### Gap between filled and empty levels and change in volume per atom of tellurium-doped crystals, calculated values

The following table gives the gap between filled and empty levels and change in volume per atom for 8 tellurium-doped crystals. These values come from PBE+D3(BJ) calculations carried out in VASP.

| crystal | crystal structure | defect | gap between filled and empty levels (eV) | change in volume (%) |
|---|---|---|---|---|
| WSe2 | P6_3/mmc | Te-doped, cell of 24 atoms | 0.835 | 1.574 |
| W3MoSe8 | Pmm2 | Te-doped, cell of 24 atoms | 0.776 | 1.567 |
| WMoSe4 | P-6m2 | Te-doped, cell of 24 atoms | 0.759 | 1.571 |
| MoSeS | P-3m1 | Te-doped, cell of 24 atoms | 0.662 | 2.828 |
| Bi4Se3 | R-3m | Te-doped, +0.8% biaxial strain in the (0001) plane, cell of 28 atoms | 0.073 | 0.840 |
| CuI | P3m1 | Te-doped, cell of 36 atoms | 0.000 | -0.177 |
| SiPCl | Cc | Te-doped, cell of 30 atoms | 0.000 | -1.427 |
| YIO | P4/nmm | Te-doped, cell of 24 atoms | 0.000 | -0.051 |

Where the change in volume per atom is larger, the gap between filled and empty levels is usually larger too. The trend does not hold for Te-doped MoSeS and Te-doped W3MoSe8. Although the change in volume per atom of Te-doped MoSeS is larger (2.828 % compared with 1.567 %), its gap between filled and empty levels is smaller, at 0.662 eV against 0.776 eV. The mean gap between filled and empty levels is 0.790 eV among the 3 crystals that contain tungsten and 0.147 eV among the rest.